## Fermi velocity, volume per atom and band gap of crystals that contain tellurium

For 10 crystals that contain tellurium, the Fermi velocity, volume per atom and band gap were calculated with r2SCAN in GPAW 26.7.0 and collected in the table below.

```json
[
  {"crystal": "LiBTe2 (R3m)", "mean Fermi velocity (×10⁵ m/s)": 3.105, "volume per atom (Å³)": 23.613, "band gap (eV)": 0.0},
  {"crystal": "CdTe (NiAs type)", "mean Fermi velocity (×10⁵ m/s)": 3.973, "volume per atom (Å³)": 28.299, "band gap (eV)": 0.0},
  {"crystal": "YTe (zinc blende)", "mean Fermi velocity (×10⁵ m/s)": 5.047, "volume per atom (Å³)": 40.053, "band gap (eV)": 0.0},
  {"crystal": "ZnCdTe2 (R-3m)", "mean Fermi velocity (×10⁵ m/s)": 5.193, "volume per atom (Å³)": 25.642, "band gap (eV)": 0.0},
  {"crystal": "HgPbTe2 (R-3m)", "mean Fermi velocity (×10⁵ m/s)": 6.041, "volume per atom (Å³)": 31.342, "band gap (eV)": 0.0},
  {"crystal": "GaAgTeSe (P4mm)", "mean Fermi velocity (×10⁵ m/s)": 6.826, "volume per atom (Å³)": 23.550, "band gap (eV)": 0.0},
  {"crystal": "AuBiTeSe (R3m)", "mean Fermi velocity (×10⁵ m/s)": 6.931, "volume per atom (Å³)": 26.478, "band gap (eV)": 0.0},
  {"crystal": "AsTe (zinc blende)", "mean Fermi velocity (×10⁵ m/s)": 7.085, "volume per atom (Å³)": 35.517, "band gap (eV)": 0.0},
  {"crystal": "GaTlTeSe (P4mm)", "mean Fermi velocity (×10⁵ m/s)": 7.098, "volume per atom (Å³)": 27.505, "band gap (eV)": 0.0},
  {"crystal": "SnTe (CsCl type)", "mean Fermi velocity (×10⁵ m/s)": 7.622, "volume per atom (Å³)": 29.073, "band gap (eV)": 0.0}
]
```

The largest volume per atom in the table belonged to YTe (40.053 Å³), the smallest to GaAgTeSe (23.550 Å³). The Fermi velocity and the volume per atom showed no clear relation in this table. The 3 crystals that contain selenium averaged 25.844 Å³ in volume per atom, while all other crystals averaged 30.506 Å³.